Calculated ionisation energy, electron affinity and minimum direct gap of films with (110) faces that contain oxygen

For 14 films with (110) faces that contain oxygen, the table gives the ionisation energy, electron affinity and minimum direct gap as calculated with HSE06@PBE in GPAW 26.7.0. Before the calculations, each structure was relaxed with r2SCAN.

```
crystal	crystal structure	film	ionisation energy (eV)	electron affinity (eV)	minimum direct gap (eV)
SnO2(110)	rutile	10.1 Å	8.544	6.308	2.333
BSbO4(110)	I4_1/amd	4.4 Å	9.394	6.152	3.243
HfSnO4(110)	I4_1md	7.2 Å	8.956	4.958	4.002
SiGeO4(110)	I4_1md	8.6 Å	9.815	4.859	4.957
ZnO(110)	P4_2/mnm	5.9 Å	7.861	4.613	3.248
Zn3SO2(110)	Cmc2_1	5.1 Å	7.380	3.984	3.574
Nb2O5(110)	C2/m	3.7 Å	7.948	3.412	4.619
YAsO4(110)	I4_1/amd	5.0 Å	8.883	3.384	5.500
NaNO2(110)	Imm2	6.1 Å	7.060	2.345	4.733
AlPO4(110)	C222_1	10.2 Å	9.440	2.277	7.213
HfO2(110)	I4_1/amd	8.4 Å	7.565	2.081	5.484
NaSbO2(110)	C2/c	9.2 Å	4.744	1.936	2.808
Li2SiO3(110)	Cmc2_1	4.7 Å	6.910	1.468	5.442
LaSO(110)	Cmce	10.7 Å	4.226	1.332	2.995
```

In general, the ionisation energy is higher for crystals whose electron affinity is larger. Against this tendency, ZnO(110) has a larger electron affinity than AlPO4(110) (4.613 eV and 2.277 eV) and still a lower ionisation energy (7.861 eV and 9.440 eV).